Listed below are the volume per atom, net spin moment per atom and formation energy of 8 crystals of space group C2/m that contain carbon. All values were calculated at the PBE level, with VASP 6.6.1 used throughout.

| crystal | volume per atom (Å³) | net moment per atom (μB) | formation energy (eV/atom) |
|---|---|---|---|
| Sr2Cr5C4 | 12.70 | 0.000 | 0.17 |
| Sc2Cr17C2 | 12.39 | 0.000 | 0.06 |
| Sc3NiB2C2 | 12.11 | 0.000 | -0.36 |
| Y8Co5C12 | 14.05 | 0.000 | -0.29 |
| Nb6Cr4Fe7C5 | 11.53 | 0.137 | -0.14 |
| NbCr3C4 | 9.43 | 0.544 | -0.04 |
| Y2Ga3Fe14C2 | 12.75 | 1.224 | -0.15 |
| Y2Fe17C | 13.02 | 1.867 | -0.04 |

The 3 crystals that contain iron have a mean net spin moment per atom of 1.076 μB, while the mean for the others is 0.109 μB. From the values obtained, no clear connection between the net spin moment per atom and the volume per atom is found.